## Outward shift of the neighbours and defect formation energy for a set of point defects in crystals that contain silicon

The following table collects the calculated outward shift of the neighbours and defect formation energy of 8 point defects in crystals that contain silicon. The calculations were carried out in UPET at the PET-OMat-S level.

```
crystal	crystal structure	defect	mean outward shift of neighbours (Å)	defect formation energy (eV)
SiGe	Pmma	Si-on-Ge antisite, cell of 32 atoms	-0.043	0.0
Si5SnC6	P3m1	Sn-on-Si antisite (site 1 of 5), cell of 48 atoms	0.178	2.6
Zr3Si3N8	R3	N vacancy (next to 3 Si), cell of 27 atoms	0.048	4.0
GeSiC2	P-4m2	Ge-on-C antisite (next to 2 Ge and 2 Si), cell of 32 atoms	0.256	3.6
ZrCo2Si2	I4/mmm	Zr-on-Co antisite, cell of 25 atoms	0.251	2.7
WSi2	I4/mmm	Si-on-W antisite, −3.6% biaxial strain in the (001) plane, cell of 27 atoms	0.026	4.8
Si7Ge5	P3m1	Ge-on-Si antisite (site 1 of 7), cell of 36 atoms	0.043	0.0
Si5GeC4	Imm2	C vacancy (site 2 of 2), cell of 29 atoms	-0.077	3.3
```

No systematic dependence of the outward shift of the neighbours on the defect formation energy can be discerned among the crystals listed. Of all crystals listed, the Ge-on-C antisite in GeSiC2 has the largest outward shift of the neighbours (0.256 Å) and the C vacancy in Si5GeC4 the smallest (-0.077 Å). The energies listed are those of neutral defects, referred to the pure elements for the atoms added or removed.